**Calculated maximum gap near the Fermi level and maximum atomic spin moment across point defects in crystals that contain lithium**

We run the unnamed code with r2SCAN+rVV10 on 7 point defects in crystals that contain lithium and report their calculated maximum gap near the Fermi level and maximum atomic spin moment in the table.

```
crystal,crystal structure,defect,max. gap near the Fermi level (eV),max. spin moment of an atom (μB)
Li2MnN2,P-3m1,"C-doped, cell of 45 atoms",0.6,2.7
LiO,P6_3/mmc,"middle pair of Co dopants, cell of 72 atoms",1.1,2.6
LiTaO3,R3c,"Co-doped, cell of 40 atoms",1.2,2.5
Li2VAlO4,Pmmn,"Li-on-V antisite, cell of 32 atoms",1.4,1.1
LiAuF6,R-3,"Ni-doped, cell of 32 atoms",1.8,0.4
LiNbO3,R3c,12.5% K,2.0,0.8
LiCl,Immm,"Zn-doped, +1.5% biaxial strain in the (110) plane, cell of 54 atoms",4.0,0.4
```

Zn-doped LiCl shows the largest maximum gap near the Fermi level in the table (4.0 eV), while C-doped Li2MnN2 shows the smallest (0.6 eV). A larger maximum atomic spin moment tends to go with a smaller maximum gap near the Fermi level in this set. LiNbO3 with 12.5% K and Ni-doped LiAuF6 run against this tendency: LiNbO3 with 12.5% K has the larger maximum atomic spin moment of the two (0.8 μB against 0.4 μB), yet its maximum gap near the Fermi level, 2.0 eV, is larger than that of Ni-doped LiAuF6, 1.8 eV.